**Crystals that contain oxygen: elastic constant C44 and mean nearest-neighbour distance**

Below, 6 crystals that contain oxygen are listed together with their elastic constant C44 and mean nearest-neighbour distance. All values were computed in SevenNet with SevenNet-l3i5.

```
crystal,structure,C44 (GPa),mean nearest-neighbour distance (Å)
ScAlCu2O4,P-3m1,25.4,1.902
LiAg2AsO4,I-42m,10.8,1.963
GeSb2O6,R3,29.8,1.995
Sr2GePbO6,Fm-3m,59.0,2.136
Sr2TiPbO6,Fm-3m,56.3,2.169
Ba2MgTeO6,Fm-3m,88.0,2.174
```

With 2.174 Å, Ba2MgTeO6 has the largest mean nearest-neighbour distance of all entries, whereas the mean nearest-neighbour distance of ScAlCu2O4, 1.902 Å, is the smallest. A larger mean nearest-neighbour distance is, for most entries, accompanied by a higher elastic constant C44. One exception concerns LiAg2AsO4 and ScAlCu2O4. The mean nearest-neighbour distance is larger for LiAg2AsO4 (1.963 Å) than for ScAlCu2O4 (1.902 Å), whereas the elastic constant C44 is lower for LiAg2AsO4 (10.8 GPa) than for ScAlCu2O4 (25.4 GPa). For Sr2TiPbO6 and Ba2MgTeO6, the mean nearest-neighbour distance is almost the same (2.169 Å versus 2.174 Å), whereas the elastic constant C44 differs clearly (56.3 GPa versus 88.0 GPa).